### Calculated formation energy and maximum zone-centre phonon frequency without LO shift of crystals of space group P-6m2

The table below lists the formation energy and maximum zone-centre phonon frequency without LO shift of 11 crystals of space group P-6m2, as calculated with PBE in CP2K. The values of mean atomic mass were taken from the formulas and are not outputs of the calculations.

```
crystal	formation energy (eV/atom)	mean atomic mass (u)	max. phonon at Γ, no LO shift (cm⁻¹)
LaScO3	-3.1441	46	633.16
LaScIn2O6	-2.2084	51	598.18
AlGaIn2O6	-1.9252	42	701.18
Ga2InCuO4	-1.3357	48	674.41
AlGaIn2S6	-0.6404	52	415.47
AlGaIn2Se6	-0.4813	80	330.17
ZrGeN2	-0.3803	48	550.04
Au2SnBi	-0.0967	180	145.73
NiCuSn2	-0.0551	90	217.43
CuAgSn2	0.0563	102	198.65
InCuSn2	0.0868	104	152.91
```

Of the crystals in the table, AlGaIn2O6 has the highest maximum zone-centre phonon frequency without LO shift, at 701.18 cm⁻¹, and Au2SnBi has the lowest, at 145.73 cm⁻¹. The mean atomic mass tends to decrease as the maximum zone-centre phonon frequency without LO shift increases. Crystals whose maximum zone-centre phonon frequency without LO shift is higher mostly show a lower mean atomic mass. This does not hold for LaScIn2O6 and ZrGeN2. The maximum zone-centre phonon frequency without LO shift is 598.18 cm⁻¹ for LaScIn2O6 and 550.04 cm⁻¹ for ZrGeN2, whereas the mean atomic mass is 51 u for LaScIn2O6 and 48 u for ZrGeN2, so that the mean atomic mass of LaScIn2O6 is higher. The 4 crystals that contain tin have a mean maximum zone-centre phonon frequency without LO shift of 178.68 cm⁻¹, compared with 557.52 cm⁻¹ for the remaining crystals. Substituting one element by its heavier group neighbours lowers the maximum zone-centre phonon frequency without LO shift step by step (AlGaIn2O6 701.18 cm⁻¹, AlGaIn2S6 415.47 cm⁻¹, AlGaIn2Se6 330.17 cm⁻¹).